Scope: 11 crystals of space group R3m. Quantities: shear modulus and elastic constant C44. Method: PBEsol, run in CP2K 2026.2.

| crystal | shear modulus (GPa) | C44 (GPa) |
|---|---|---|
| B2PN | 190 | 181.9 |
| GaBAsP | 74 | 65.7 |
| In2Ni3PBr | 38 | 40.1 |
| SnPbSeS | 32 | 49.0 |
| GaAlSb2 | 29 | 25.9 |
| Ge4Te3Se | 29 | 38.2 |
| Ge4TeSe3 | 29 | 33.8 |
| AlInBiP | 25 | 21.3 |
| RbIO3 | 21 | 19.6 |
| Cd4HgTe5 | 14 | 12.5 |
| RbBrO3 | 14 | 13.5 |

Most crystals with a higher shear modulus also show a higher elastic constant C44. The tendency does not hold for In2Ni3PBr and SnPbSeS. Although In2Ni3PBr has the higher shear modulus, 38 GPa against 32 GPa, its elastic constant C44 of 40.1 GPa is lower than the 49.0 GPa of SnPbSeS. For the 4 crystals that contain phosphorus, the mean elastic constant C44 is 77.2 GPa, compared with 27.5 GPa for the others. The calculations do not address whether these crystals can all be made. Some have not been made.